# Calculated volume per atom and density of crystals of space group I4/mmm that contain selenium

This entry gives the calculated volume per atom and density for 6 crystals of space group I4/mmm that contain selenium, obtained with r2SCAN in GPAW 26.7.0. The mean atomic mass listed here derives from the formula and needs no calculation.

| crystal | volume per atom (Å³) | density (g/cm³) | mean atomic mass (u) |
|---|---|---|---|
| Ga2Cu2SeS3 | 16.46 | 5.57 | 55.2 |
| BaLi2Se2 | 23.35 | 4.40 | 61.8 |
| BaAu2Se2 | 24.84 | 9.22 | 137.8 |
| Na2HgSe2 | 29.59 | 4.54 | 80.9 |
| SnPb2TeSe2 | 30.27 | 7.48 | 136.4 |
| Sn3Te2Se | 30.50 | 6.26 | 115.1 |

No crystal here exceeds BaAu2Se2 in density (9.22 g/cm³), and none falls below BaLi2Se2 (4.40 g/cm³). As a rule, the mean atomic mass is higher where the density is higher, with some exceptions. Against the trend, the mean atomic mass of Ga2Cu2SeS3 is lower than that of BaLi2Se2, 55.2 u against 61.8 u, although its density is higher, 5.57 g/cm³ against 4.40 g/cm³. The atoms of BaLi2Se2 weigh more on average than those of Ga2Cu2SeS3, but they also occupy more space (23.35 Å³ against 16.46 Å³ per atom). This makes BaLi2Se2 the less dense crystal.